**Calculated quasiparticle mass enhancement and maximum lasting d-shell moment for crystals of space group F-43m**

This table covers 10 crystals of space group F-43m. Their quasiparticle mass enhancement and maximum lasting d-shell moment were calculated in w2dynamics at the PBEsol+DMFT level. Before these calculations, the crystal structures were relaxed with r2SCAN. The calculations assume a paramagnet at 600 K. Unlike the other columns, the mean atomic mass follows directly from the formula.

```
crystal,mass enhancement,mean atomic mass (u),max. lasting moment of a d shell (μB)
ZrZnNi4,1.39,65,0.072
TiCu4Pt,1.05,83,0.124
Li2GaRh,1.05,47,0.010
BaSrHfNbO6,1.40,59,0.370
BaSrZrNbO6,1.26,51,0.270
HfInIrRu,1.10,147,0.032
BaSrTiNbO6,1.24,46,0.142
TiTaIrMo,1.06,129,0.021
ZrNi4Sn,1.44,74,0.111
VMnGaNi,1.51,59,0.516
```

Looking across the table, maximum lasting d-shell moment and quasiparticle mass enhancement mostly move together, a larger maximum lasting d-shell moment usually meaning a larger quasiparticle mass enhancement. BaSrZrNbO6 runs against this trend: its maximum lasting d-shell moment is larger than that of ZrNi4Sn (0.270 μB against 0.111 μB), yet its quasiparticle mass enhancement, at 1.26, is smaller than the 1.44 of ZrNi4Sn. The 3 crystals that contain nickel have a mean quasiparticle mass enhancement of 1.45, the others 1.17.